### Computed minimum direct gaps of selected crystals of space group R3m

For 10 crystals of space group R3m, the minimum direct gaps were calculated with GLLB-SC using GPAW 26.7.0, and the results are given below. All structures used here had first been relaxed with PBEsol. The column for mean atomic mass follows from the formula of each crystal and does not depend on the calculations.

| crystal | minimum direct gap (eV) | mean atomic mass (u) |
|---|---|---|
| MgHgTeSe | 1.021 | 108 |
| SrZnTeSe | 2.199 | 90 |
| GeSe | 0.513 | 76 |
| AlInAsP | 1.730 | 62 |
| HfGe2N4 | 2.151 | 54 |
| Al2SbP | 1.298 | 52 |
| InAlN2 | 1.878 | 42 |
| Al2AsP | 3.272 | 40 |
| GeSiC2 | 3.756 | 31 |
| Ca3AsPO8 | 7.478 | 27 |

As a tendency, the minimum direct gap decreases as the mean atomic mass increases, so crystals with a higher mean atomic mass mostly show a smaller minimum direct gap. The tendency does not hold for SrZnTeSe and Al2SbP. Although the mean atomic mass of SrZnTeSe is higher (90 u against 52 u), its minimum direct gap is larger (2.199 eV against 1.298 eV).

The minimum direct gap ranges from 0.513 eV for GeSe to 7.478 eV for Ca3AsPO8. Grouping the crystals shows that the 3 which contain arsenic reach a mean minimum direct gap of 4.160 eV, against 1.831 eV for the others.